Distance to the site's neighbours, change in volume per atom and substitution energy in point defects in crystals that contain indium, computed values

Below are 10 point defects in crystals that contain indium. We calculated their distance to the site's neighbours, change in volume per atom and substitution energy with PBE, using VASP 6.6.1.

| crystal | crystal structure | defect | mean distance to neighbours (Å) | change in volume (%) | substitution energy (eV) |
|---|---|---|---|---|---|
| GaIn3O6 | R3 | Al-doped, cell of 40 atoms | 1.9834 | -0.9 | -2.728 |
| InGaZnO4 | R3m | Ti-doped, cell of 28 atoms | 1.9317 | 1.9 | -2.417 |
| In4CuAg | I422 | Pt-doped, cell of 24 atoms | 2.8485 | -1.4 | -1.245 |
| Li4In2CdPd | R3m | Au-doped, cell of 32 atoms | 3.0175 | -1.3 | -0.774 |
| AgInTe2 | R3m | Cu-doped, cell of 28 atoms | 2.6061 | -1.8 | -0.016 |
| Ga3InP4 | R3m | S-doped, cell of 32 atoms | 2.5015 | 1.1 | 0.401 |
| Al3In3Sb4P2 | P3m1 | N-doped, cell of 36 atoms | 2.2976 | -2.5 | 1.663 |
| AlGa2InO6 | R3 | Mg-doped, cell of 40 atoms | 2.0982 | 1.6 | 2.812 |
| YScIn2N4 | R-3m | C-doped, cell of 32 atoms | 2.3453 | 0.7 | 3.129 |
| Sc5InN6 | P2/m | C-doped, cell of 24 atoms | 2.2946 | 0.9 | 3.684 |

In this table, change in volume per atom and substitution energy show no clear relation. The substitution energy spans from -2.728 eV for Al-doped GaIn3O6 to 3.684 eV for C-doped Sc5InN6. We treat neutral defects only. The energies assume exchange of atoms with the pure elements.